This table gives calculated band gaps for 7 crystals that contain hafnium. The method is HSEsol, and the calculations were done in VASP. Before these calculations, the structures had been relaxed with PBEsol. The mean atomic mass is taken from the formula of each crystal. It is not a result of the calculations.

```
crystal    structure  mean atomic mass (u)  band gap (eV)
ZrHfTi2O8       C222                  41.1          3.721
HfTiO4        I4_1md                  48.4          3.894
Hf2SiSnO8      I-4m2                  52.6          5.224
Ba2HfTiO6       Amm2                  59.7          4.250
HfO2          rutile                  70.2          5.514
HfO2          Pca2_1                  70.2          5.969
HfTiPb2O6       I4/m                  73.7          3.433
```

Sorted by mean atomic mass, the crystals show no orderly pattern in their band gaps. Crystals that contain titanium, 4 in all, average 3.825 eV in band gap, against 5.569 eV for the rest. The band gap is largest for HfO2 (Pca2_1), at 5.969 eV, and smallest for HfTiPb2O6, at 3.433 eV.